Below are the distance to the site's neighbours and change in volume per atom of 13 point defects in crystals that contain zinc, as calculated using PET-MAD-S 1.6 in UPET.

| crystal | crystal structure | defect | mean distance to neighbours (Å) | change in volume (%) |
|---|---|---|---|---|
| ZnCdO2 | R3m | 25% Sn | 2.174 | 0.7 |
| Mg2ZnO3 | P-3m1 | 12.5% Al | 1.974 | -0.2 |
| ZnCd2HgTe4 | I-4 | Ga-doped, cell of 32 atoms | 2.683 | -0.9 |
| ZnAlPt6 | P4/mmm | Ge-doped, cell of 32 atoms | 2.754 | 0.1 |
| Zn2Cd2TeS3 | P3m1 | 12.5% In | 2.549 | 2.5 |
| Mg5Zn | P2/m | Li-doped, cell of 24 atoms | 3.065 | 0.8 |
| ZnAl4Pd | I422 | Sn-doped, cell of 24 atoms | 2.779 | 3.7 |
| ZnAgPt2 | P4/mmm | Au-doped, cell of 32 atoms | 2.871 | 0.1 |
| ZnGeO3 | R3c | 25% Bi | 2.297 | 6.2 |
| Zn3Ga2Ag3 | Amm2 | Li-doped, cell of 32 atoms | 2.803 | -0.3 |
| LaZnSbS | P4/nmm | Sr-doped, cell of 32 atoms | 2.894 | 1.0 |
| ZnCdHgTe3 | P3m1 | Ga-doped, −2.4% biaxial strain in the (0001) plane, cell of 24 atoms | 2.642 | -0.6 |
| Mg2Zn3CdO6 | Cm | Li-doped, cell of 36 atoms | 1.979 | -0.7 |

In this table there is no clear relationship between change in volume per atom and distance to the site's neighbours.